For 12 crystals that contain sulfur, the volume per atom, density, band gap and formation energy were calculated with PBEsol using VASP, and the results are collected in the following table.

```
crystal     structure  volume per atom (Å³)  density (g/cm³)  band gap (eV)  formation energy (eV/atom)
BaSnS3           P3m1                 27.32            4.282            0.0                     −0.8218
SnPb3Se2S2       Pmm2                 26.73            7.473            0.0                     −0.5132
Cd3Hg5S8         P3m1                 25.26            6.561            0.0                     −0.3399
Ti3NiS6           R-3                 15.99            4.098            0.0                     −1.3073
Cs2PtSn2S4       Fmmm                 32.15            4.744            0.0                     −0.5889
Zn5Hg2TeS6        R3m                 22.13            5.617            0.0                     −0.5220
Hg4TeS3            Cm                 27.58            7.722            0.0                     −0.1366
CdPb3Se2S2        R3m                 25.42            7.807            0.4                     −0.5229
Li4SiCS6           C2                 18.37            1.961            1.1                     −0.7205
KLiS2            P3m1                 23.53            1.943            1.4                     −0.8216
Na3Y2InS6        C2/m                 21.69            3.534            1.9                     −1.5413
LiMg2GaS4       I-42m                 21.23            2.479            3.2                     −1.2214
```

- Crystals with a higher density tend to have a higher formation energy as well, although the relation is not strict.
- A case that does not fit is that of Ti3NiS6 and Li4SiCS6. The density is 4.098 g/cm³ for Ti3NiS6 and 1.961 g/cm³ for Li4SiCS6, and the formation energy is −1.3073 eV/atom and −0.7205 eV/atom, so the crystal with the higher density here has the lower formation energy.
- CdPb3Se2S2 also departs from the tendency. Its density of 7.807 g/cm³ is higher than the 6.561 g/cm³ of Cd3Hg5S8, yet its formation energy, −0.5229 eV/atom, is lower than that of Cd3Hg5S8, which is −0.3399 eV/atom.
- Averaged over the 3 crystals that contain mercury, the formation energy is −0.3328 eV/atom. For the remaining crystals the mean is −0.8954 eV/atom.
- Of all the entries, Na3Y2InS6 shows the lowest formation energy and Hg4TeS3 the highest, with values of −1.5413 eV/atom and −0.1366 eV/atom respectively.